# Results for elemental crystals: Fermi velocity and density of states near the Fermi level

Each of the 9 elemental crystals in the table was calculated with WC in FLEUR, and the rows give the resulting Fermi velocity and density of states near the Fermi level. All calculations start from structures that were relaxed earlier with r2SCAN.

```json
[
  {"crystal": "Sn", "structure": "fcc", "mean Fermi velocity (×10⁵ m/s)": 14.48, "DOS within 0.2 eV of the Fermi level (states/eV per atom)": 0.541},
  {"crystal": "In", "structure": "hcp", "mean Fermi velocity (×10⁵ m/s)": 13.29, "DOS within 0.2 eV of the Fermi level (states/eV per atom)": 0.465},
  {"crystal": "W", "structure": "bcc", "mean Fermi velocity (×10⁵ m/s)": 7.96, "DOS within 0.2 eV of the Fermi level (states/eV per atom)": 0.469},
  {"crystal": "Th", "structure": "fcc", "mean Fermi velocity (×10⁵ m/s)": 6.07, "DOS within 0.2 eV of the Fermi level (states/eV per atom)": 1.446},
  {"crystal": "Ta", "structure": "fcc", "mean Fermi velocity (×10⁵ m/s)": 5.57, "DOS within 0.2 eV of the Fermi level (states/eV per atom)": 1.239},
  {"crystal": "Ti", "structure": "fcc", "mean Fermi velocity (×10⁵ m/s)": 3.36, "DOS within 0.2 eV of the Fermi level (states/eV per atom)": 1.744},
  {"crystal": "Pd", "structure": "Cmcm", "mean Fermi velocity (×10⁵ m/s)": 3.11, "DOS within 0.2 eV of the Fermi level (states/eV per atom)": 1.693},
  {"crystal": "Ti", "structure": "hcp", "mean Fermi velocity (×10⁵ m/s)": 2.65, "DOS within 0.2 eV of the Fermi level (states/eV per atom)": 1.166},
  {"crystal": "Pd", "structure": "P6_3/mmc", "mean Fermi velocity (×10⁵ m/s)": 2.32, "DOS within 0.2 eV of the Fermi level (states/eV per atom)": 2.251}
]
```

Crystals with a higher density of states near the Fermi level tend to have a lower Fermi velocity. Compare Th with Ti (hcp): although Th has the higher density of states near the Fermi level, 1.446 states/eV per atom as opposed to 1.166 states/eV per atom, its Fermi velocity (6.07 ×10⁵ m/s) is higher than that of Ti (hcp) (2.65 ×10⁵ m/s). The highest Fermi velocity in this set belongs to Sn (14.48 ×10⁵ m/s) and the lowest to Pd (P6_3/mmc) (2.32 ×10⁵ m/s).